Table of calculated band gap and density: crystals that contain cadmium

Using VASP with PBE, we calculated the band gap and density of 13 crystals that contain cadmium. The table summarizes the values.

| crystal | structure | band gap (eV) | density (g/cm³) |
|---|---|---|---|
| Cd5Te3Se2 | C2/m | 0.00 | 6.838 |
| CdHgAsCl | R3m | 0.00 | 5.544 |
| Zn3Cd2SnO6 | P3m1 | 0.00 | 5.895 |
| ZnCd2HgTe2Se2 | Pm | 0.00 | 5.968 |
| ZnCdHg4Te4S2 | P3m1 | 0.00 | 6.692 |
| Cd2SnTeSe2 | P3m1 | 0.00 | 6.553 |
| Zn2Cd5HgSe8 | P3m1 | 0.16 | 5.576 |
| Cd3Te2Se | P6_3mc | 0.26 | 5.454 |
| CaCdPCl | P-6m2 | 0.33 | 3.280 |
| Cd6Te5Se | P31m | 0.53 | 5.482 |
| ZnCd2Te3 | Cm | 0.60 | 5.490 |
| MgCd2SeS2 | Imm2 | 1.36 | 4.133 |
| YNbCd2O6 | Cc | 2.61 | 5.433 |

In most cases, a larger band gap goes together with a lower density. Comparing ZnCd2Te3 with Cd3Te2Se shows an exception. The band gap of ZnCd2Te3 is larger (0.60 eV against 0.26 eV), while its density is higher (5.490 g/cm³ against 5.454 g/cm³). YNbCd2O6 and CaCdPCl likewise go against the tendency. With a band gap of 2.61 eV, YNbCd2O6 is above CaCdPCl at 0.33 eV. Even so, the density of YNbCd2O6 is higher: 5.433 g/cm³ against 3.280 g/cm³. The 7 crystals that contain tellurium have a mean density of 6.068 g/cm³. For the others, the mean is 4.977 g/cm³. Of the crystals in the table, Cd5Te3Se2 has the highest density, at 6.838 g/cm³, and CaCdPCl has the lowest, at 3.280 g/cm³.